# Point defects in crystals that contain tellurium with their calculated distance to the site's neighbours and change in volume per atom

The distance to the site's neighbours and change in volume per atom of 7 point defects in crystals that contain tellurium are collected here. Each value is the result of a calculation with MACE-MPA-0 in MACE.

| crystal | crystal structure | defect | mean distance to neighbours (Å) | change in volume (%) |
|---|---|---|---|---|
| Zn4Cd2Te3S3 | Cm | Hg-doped, cell of 36 atoms | 2.705 | 0.108 |
| Cd2TeSe | P-4m2 | As-doped, cell of 32 atoms | 2.619 | -0.028 |
| TaTe4 | P4/mcc | Nb-doped, cell of 40 atoms | 2.901 | -0.058 |
| Sr2CuTeO6 | I4/m | 3.33% N | 1.959 | -0.060 |
| Cd4TeSe2S | Pm | 25% As, +2.25% biaxial strain in the (010) plane | 2.622 | -0.183 |
| CdPbTe2 | R-3m | 25% Al | 2.968 | -1.545 |
| MgTe | wurtzite | S-doped, cell of 36 atoms | 2.536 | -1.966 |

CdPbTe2 with 25% Al has the largest distance to the site's neighbours in the table, 2.968 Å. The smallest distance to the site's neighbours belongs to Sr2CuTeO6 with 3.33% N, at 1.959 Å. The distance to the site's neighbours and the change in volume per atom show no clear relation in this table.